Calculated density, elastic constant C13 and Poisson's ratio of crystals that contain molybdenum

For 9 crystals that contain molybdenum, the density, elastic constant C13 and Poisson's ratio were calculated in UPET with PET-OMat-S, and the table collects the results. The mean atomic mass followed directly from the chemical formula.

```
crystal    structure  density (g/cm³)  mean atomic mass (u)  C13 (GPa)  Poisson's ratio
MnAl9CdMo      P-6m2            4.177                    42      52.08             0.43
TiMo3          Fm-3m            8.875                    84     184.05             0.38
FeMo2          P-3m1            9.515                    83     142.51             0.36
TiMoCN        P4/mmm            6.997                    42     140.05             0.31
Cr2WMoN2        P4mm           10.669                    69     152.97             0.31
TiCuMo        P4/nmm            7.828                    69     107.23             0.30
CsMo2BiO8      P-3m1            3.947                    55      11.19             0.28
HfWMoC2          R3m           12.590                    96     151.86             0.27
CrMoO6        P4/mmm            3.771                    30      10.54             0.21
```

At the top of the range in elastic constant C13 stood TiMo3 with 184.05 GPa, and at the bottom CrMoO6 with 10.54 GPa. On the whole, the elastic constant C13 rose with the density, though not in every case.

A counterexample was HfWMoC2 compared with TiMo3. Its density of 12.590 g/cm³ exceeded the 8.875 g/cm³ of TiMo3, but its elastic constant C13 of 151.86 GPa was lower than the 184.05 GPa of TiMo3. For the crystals that contain titanium, 3 in all, the mean elastic constant C13 came to 143.78 GPa. The others averaged 86.86 GPa.